# Crystals of space group Cmcm: band gaps

We calculated the band gaps of 10 crystals of space group Cmcm. The method was PBE, and the program was ABINIT 10.8.3. The atomic positions and cell shapes were taken from a prior PBEsol relaxation. Unlike the other columns, the mean atomic mass is not computed. It is fixed by the composition.

```
crystal  mean atomic mass (u)  band gap (eV)
CsLiO                      52            1.7
CsAgO                      86            1.5
TiMoB3                     35            0.0
Zr3N2O3                    44            2.9
CsAuO                     115            1.5
Hf3N2O3                    76            3.3
CsCuO                      71            1.1
AgH2ClO                    32            1.8
TiWB3                      53            0.0
Cu                         64            0.0
```

- In mean atomic mass, CsLiO and TiWB3 are almost the same, with 52 u and 53 u. In band gap, they differ markedly, with 1.7 eV and 0.0 eV.
- Knowing the mean atomic mass of a crystal in this table does not help predict its band gap.
- The 7 crystals that contain oxygen have a mean band gap of 2.0 eV. For the others, the mean is 0.0 eV.

Band gaps calculated with PBE are usually smaller than measured ones.